Table of density of states near the Fermi level and work function for films with (100) faces

Calculations with r2SCAN+SOC in the unnamed plane-wave code give the density of states near the Fermi level and work function for each of the 13 films with (100) faces in the table. All crystal structures had first been relaxed with PBE, and the calculations start from these.

| crystal | crystal structure | film | DOS within 0.2 eV of the Fermi level (states/eV per atom) | work function (eV) |
|---|---|---|---|---|
| HfNbO4(100) | Pmmn | 3.6 Å | 0.189 | 3.4 |
| ZrHfN(100) | Pmn2_1 | 4.9 Å | 0.875 | 3.5 |
| TiW2(100) | C2/m | 7.8 Å | 1.045 | 3.7 |
| LaAl3Ag(100) | I4mm | 10.9 Å | 0.465 | 4.0 |
| Nb3W4Mo11(100) | – | 8 Å, W at the surface | 0.726 | 4.2 |
| VWMoSi6(100) | Fmm2 | 6.8 Å | 0.831 | 4.2 |
| Al4CuRu(100) | P4/nmm | 4.1 Å | 0.543 | 4.4 |
| TaPtWSi2Ge(100) | – | 8 Å, Pt at the surface | 0.612 | 4.8 |
| IrSi(100) | Pnma | 11.1 Å | 0.616 | 5.1 |
| Ir5Se2O8(100) | – | 11 Å, Se at the surface | 0.611 | 5.1 |
| Ir5S2O8(100) | – | 11 Å, S at the surface | 0.574 | 5.5 |
| IrO2(100) | – | 11 Å, O at the surface | 0.633 | 6.2 |
| TiRuO4(100) | P-42_1m | 9.3 Å | 0.610 | 6.6 |

The density of states near the Fermi level does not rise or fall with the work function in any consistent manner here. If we take only the 4 crystals that contain tungsten, the mean density of states near the Fermi level is 0.803 states/eV per atom. The crystals outside this group give a mean of 0.568 states/eV per atom. The highest density of states near the Fermi level belongs to TiW2(100), at 1.045 states/eV per atom. The lowest density of states near the Fermi level belongs to HfNbO4(100), at 0.189 states/eV per atom.